Calculations with UPET 0.3.1 at the PET-OMat-S level supply the Young's modulus and density of the 10 crystals that contain nickel assembled in the table.

```
crystal        structure  Young's modulus (GPa)  density (g/cm³)
CoNiPCl             P3m1                  46.17            4.894
Mg2ZnNiSn2           R3m                  72.85            5.506
V3Co4NiSi4            Pm                 209.99            6.502
Y2Ni2BiSb            R3m                 135.29            7.856
Al6Co2NiCuPt2       Pmm2                 170.38            8.384
CdNi2Pb            P-6m2                 105.88           10.022
Ni3Pt5Si7Ge           Pm                 172.36           10.259
CoNi2Cu4Pt          P4mm                 115.02           10.899
Ni4ReMo             C2/m                 282.53           11.762
Ni2PdPt             R-3m                 215.52           13.008
```

- Of the crystals in the table, Ni2PdPt has the highest density, at 13.008 g/cm³, while CoNiPCl has the lowest, at 4.894 g/cm³.
- On the whole, the Young's modulus and the density rise together: where the Young's modulus is higher, the density is usually higher too.
- One pair that goes against it is V3Co4NiSi4 and CoNi2Cu4Pt. Although V3Co4NiSi4 has the higher Young's modulus, 209.99 GPa compared with 115.02 GPa, its density of 6.502 g/cm³ is lower than the 10.899 g/cm³ of CoNi2Cu4Pt.
- A further exception is found in Y2Ni2BiSb and CdNi2Pb: Y2Ni2BiSb has the higher Young's modulus (135.29 GPa against 105.88 GPa), yet its density of 7.856 g/cm³ is lower than the 10.022 g/cm³ of CdNi2Pb.
- The 4 crystals that contain platinum have a mean density of 10.637 g/cm³, compared with 7.757 g/cm³ for the remainder.